Crystals that contain platinum: Young's modulus and maximum zone-centre phonon frequency without LO shift

For 12 crystals that contain platinum, the Young's modulus and maximum zone-centre phonon frequency without LO shift were calculated with PET-OMAD-S using UPET, and the results are given below.

```
crystal       structure  Young's modulus (GPa)  max. phonon at Γ, no LO shift (cm⁻¹)
K2Pt       antifluorite                     28                                   118
HfPt3Si4             Pm                    128                                   386
La2Hg3Pt3          Amm2                     68                                   142
Mg2HgPt        P6_3/mmc                     44                                   330
LuPt3        Cu3Au type                    221                                   146
Pt3Pb        Cu3Au type                    130                                   155
PdPtSi2          P2_1/m                    169                                   392
YPtBi      half-Heusler                    116                                   165
LaPt               Cmcm                     20                                   115
PtIrSi2          Pmn2_1                    228                                   439
PdPtSi2          Pmc2_1                    161                                   391
Hg2Pt            P4/mmm                     79                                   165
```

PtIrSi2 has the highest Young's modulus in the table, 228 GPa, and LaPt has the lowest, 20 GPa. Crystals with a higher Young's modulus mostly have a higher maximum zone-centre phonon frequency without LO shift as well.

LuPt3 goes against this tendency: its Young's modulus is higher than that of HfPt3Si4 (221 GPa against 128 GPa), yet its maximum zone-centre phonon frequency without LO shift is lower (146 cm⁻¹ against 386 cm⁻¹). With a Young's modulus of 128 GPa, HfPt3Si4 is very close to Pt3Pb (130 GPa), but its maximum zone-centre phonon frequency without LO shift of 386 cm⁻¹ differs clearly from the 155 cm⁻¹ of Pt3Pb.